We take 12 films with (001) faces and compare their net spin moment per atom and work function, calculated with LDA using SIESTA. Structure relaxation was done first, with PBE, and the values here build on those structures.

```
crystal	crystal structure	film	net moment per atom (μB)	work function (eV)
Fe2Au3(001)	–	10 Å, Fe at the surface	1.3	3.976
FeSiO3(001)	C2/c	7.5 Å	0.8	5.305
MnS2(001)	Pa-3	11.0 Å	0.7	5.127
MnB(001)	Pnma	6.2 Å	0.7	4.859
Fe2Ni3(001)	Immm	6.3 Å	1.5	4.550
Fe(001)	bcc	14.2 Å	2.4	3.805
MnP(001)	Pnma	8.8 Å	0.8	5.033
MnFe2CoNi2(001)	P2/m	6.1 Å	2.0	4.884
Ni(001)	fcc	5.3 Å	0.7	4.979
Ni3Pt(001)	C2/c	5.5 Å	0.6	5.239
CoAs(001)	Pnma	5.9 Å	0.0	4.995
Co3Ir2(001)	Immm	6.5 Å	1.1	4.897
```

Looking at net spin moment per atom, the range runs from 0.0 μB for CoAs(001) up to 2.4 μB for Fe(001). As the net spin moment per atom goes up, the work function mostly goes down.

Take FeSiO3(001) and CoAs(001): the net spin moment per atom is larger for FeSiO3(001) (0.8 μB against 0.0 μB), but the work function is larger (5.305 eV against 4.995 eV). The same thing happens with MnP(001) and MnB(001). MnP(001) has the larger net spin moment per atom of the two, 0.8 μB compared with 0.7 μB, and still its work function of 5.033 eV is larger than that of MnB(001), which is 4.859 eV. Averaged over the 5 crystals that contain iron, the net spin moment per atom is 1.6 μB, against 0.7 μB for the rest.